Here we have 8 films with (001) faces that contain titanium, and for each one the mean nearest-neighbour distance, work function and density of states near the Fermi level were calculated with PBE, using GPAW.

```
crystal,crystal structure,film,mean nearest-neighbour distance (Å),work function (eV),DOS within 0.2 eV of the Fermi level (states/eV per atom)
Zr2TiN3(001),I4/mmm,13.5 Å,2.17,2.189,0.373
Ti5Te4(001),I4/m,5.6 Å,2.72,3.867,1.004
Ti3Al2Ga(001),–,"14 Å, Al at the surface",2.78,4.371,1.095
TiMoC2(001),–,"9 Å, Mo at the surface",2.07,3.861,0.555
TiAl3Ga(001),–,"10 Å, Ga at the surface",2.71,4.038,0.645
TiTaNbGe6(001),–,"14 Å, Ti at the surface",2.63,4.145,0.679
Ti(001),–,"12 Å, Ti at the surface",2.83,4.039,2.126
TiN(001),rock salt,19.1 Å,2.09,2.917,0.417
```

If you run down the column, Ti3Al2Ga(001) has the largest work function at 4.371 eV, and Zr2TiN3(001) has the smallest at 2.189 eV. Looking across the table, a larger work function tends to come with a higher density of states near the Fermi level.

An exception is Ti3Al2Ga(001): its work function is larger than that of Ti(001) (4.371 eV against 4.039 eV), yet its density of states near the Fermi level is lower (1.095 states/eV per atom against 2.126 states/eV per atom). With work functions of 4.038 eV and 4.039 eV, TiAl3Ga(001) and Ti(001) are practically level, while their densities of states near the Fermi level, 0.645 states/eV per atom and 2.126 states/eV per atom, differ clearly.